Crystals of space group C2: mean nearest-neighbour distance and band gap

For 16 crystals of space group C2, the mean nearest-neighbour distance and band gap were calculated in VASP at the LDA level and are listed in the table.

| crystal | mean nearest-neighbour distance (Å) | band gap (eV) |
|---|---|---|
| SnO2 | 1.94 | 2.3 |
| Sc2AlGaIn2N6 | 2.11 | 2.2 |
| SiO2 | 1.61 | 5.7 |
| Al5GaSb4As2 | 2.56 | 0.8 |
| LaScTaNbO8 | 1.96 | 3.3 |
| Ti2Si3Ge | 2.53 | 0.0 |
| Mg5CdTe6 | 2.87 | 0.3 |
| Tl2Cu2Se3S | 2.37 | 0.0 |
| AlGaP2O8 | 1.57 | 5.0 |
| ZnGe2SnO7 | 1.81 | 2.1 |
| Al2GaInB2Sb6 | 2.50 | 0.0 |
| GeO2 | 1.76 | 3.4 |
| CO2 | 1.38 | 7.6 |
| W2MoSi4Ge2 | 2.56 | 0.0 |
| Mg5Al3 | 2.95 | 0.0 |
| GeSnTe2S2 | 2.39 | 0.2 |

The band gap and the mean nearest-neighbour distance tend to move in opposite directions: where the band gap is larger, the mean nearest-neighbour distance is usually smaller. Al5GaSb4As2 and Tl2Cu2Se3S break the pattern. Al5GaSb4As2 has the larger band gap, 0.8 eV to 0.0 eV, but its mean nearest-neighbour distance is larger, 2.56 Å to 2.37 Å. At the two ends of the mean nearest-neighbour distance range are Mg5Al3, with 2.95 Å, and CO2, with 1.38 Å. Band gaps from LDA typically underestimate the measured ones. Whether all of these crystals can actually be made is not settled by calculations like these. Some exist only on paper.